**The density, effective electron mass and Young's modulus of crystals that contain phosphorus**

The table lists the density, effective electron mass and Young's modulus of 14 crystals that contain phosphorus, all calculated with PBEsol in GPAW.

```json
[
  {"crystal": "FeP2", "structure": "Pnnm", "density (g/cm³)": 5.3, "electron mass (mₑ)": 1.176, "Young's modulus (GPa)": 387},
  {"crystal": "Ba2BiPO6", "structure": "Fm-3m", "density (g/cm³)": 7.5, "electron mass (mₑ)": 0.408, "Young's modulus (GPa)": 191},
  {"crystal": "LuYP2O8", "structure": "I-4m2", "density (g/cm³)": 5.4, "electron mass (mₑ)": 0.492, "Young's modulus (GPa)": 177},
  {"crystal": "LuNiP", "structure": "half-Heusler", "density (g/cm³)": 9.1, "electron mass (mₑ)": 0.617, "Young's modulus (GPa)": 147},
  {"crystal": "BPO4", "structure": "I-4", "density (g/cm³)": 2.7, "electron mass (mₑ)": 0.573, "Young's modulus (GPa)": 132},
  {"crystal": "AlP", "structure": "zinc blende", "density (g/cm³)": 2.3, "electron mass (mₑ)": 0.316, "Young's modulus (GPa)": 116},
  {"crystal": "Al4SbAsP2", "structure": "Pmm2", "density (g/cm³)": 3.3, "electron mass (mₑ)": 0.269, "Young's modulus (GPa)": 99},
  {"crystal": "AlInAsP", "structure": "Pmm2", "density (g/cm³)": 4.3, "electron mass (mₑ)": 0.101, "Young's modulus (GPa)": 90},
  {"crystal": "Al4Sb2AsP", "structure": "I-4", "density (g/cm³)": 3.8, "electron mass (mₑ)": 0.310, "Young's modulus (GPa)": 89},
  {"crystal": "Al6Sb3AsP2", "structure": "Cm", "density (g/cm³)": 3.7, "electron mass (mₑ)": 0.138, "Young's modulus (GPa)": 88},
  {"crystal": "Al2In2SbP3", "structure": "Amm2", "density (g/cm³)": 4.2, "electron mass (mₑ)": 0.120, "Young's modulus (GPa)": 86},
  {"crystal": "In4AsP3", "structure": "I-42m", "density (g/cm³)": 5.0, "electron mass (mₑ)": 0.028, "Young's modulus (GPa)": 81},
  {"crystal": "Mg2SiPbP4", "structure": "I-4", "density (g/cm³)": 3.6, "electron mass (mₑ)": 0.343, "Young's modulus (GPa)": 70},
  {"crystal": "K4CdAsP", "structure": "R3m", "density (g/cm³)": 2.5, "electron mass (mₑ)": 0.248, "Young's modulus (GPa)": 21}
]
```

The Young's modulus and the effective electron mass mostly rise together in this table. Compare AlInAsP with Mg2SiPbP4: the Young's modulus of AlInAsP, 90 GPa, exceeds that of Mg2SiPbP4, 70 GPa, yet the effective electron mass of AlInAsP, 0.101 mₑ, is smaller than the 0.343 mₑ of Mg2SiPbP4. K4CdAsP has the lowest Young's modulus of the set and FeP2 the highest, with 21 GPa and 387 GPa.